**Computed minimum direct gap, mean nearest-neighbour distance and surface energy for selected films with (010) faces**

In the table, 13 films with (010) faces appear with their minimum direct gap, mean nearest-neighbour distance and surface energy. Each value was calculated with r2SCAN in VASP.

| crystal | crystal structure | film | minimum direct gap (eV) | mean nearest-neighbour distance (Å) | surface energy (J/m²) |
|---|---|---|---|---|---|
| KSeCN(010) | Pbcm | 16.7 Å | 4.2 | 1.7659 | 0.199 |
| KClO3(010) | P2_1/m | 8.4 Å | 5.7 | 1.7291 | 0.239 |
| Cd2Pb3Se5(010) | C2/m | 9.0 Å | 1.4 | 2.8347 | 0.268 |
| ZnCdSe2(010) | Pmc2_1 | 14.4 Å | 1.7 | 2.4977 | 0.359 |
| Cd5Se2S3(010) | Cm | 6.3 Å | 2.0 | 2.5194 | 0.442 |
| ZrTiO4(010) | P2_1/m | 7.7 Å | 4.2 | 1.8625 | 0.570 |
| AlIn2As3(010) | Imm2 | 18.9 Å | 1.1 | 2.5200 | 0.601 |
| Al4AsP3(010) | Cm | 3.9 Å | 2.6 | 2.2969 | 0.786 |
| Y2Si2O7(010) | P2_1/c | 10.8 Å | 4.8 | 1.7307 | 1.180 |
| MgZn2O3(010) | Imm2 | 4.8 Å | 2.6 | 1.8828 | 1.215 |
| ZrHfO4(010) | Pmmn | 7.1 Å | 4.1 | 2.0120 | 1.229 |
| Sc4InN5(010) | Immm | 9.0 Å | 1.2 | 2.2168 | 1.248 |
| HfTiO4(010) | P2_12_12 | 7.6 Å | 3.0 | 1.9121 | 1.534 |

The surface energy did not follow the minimum direct gap in any clear way here.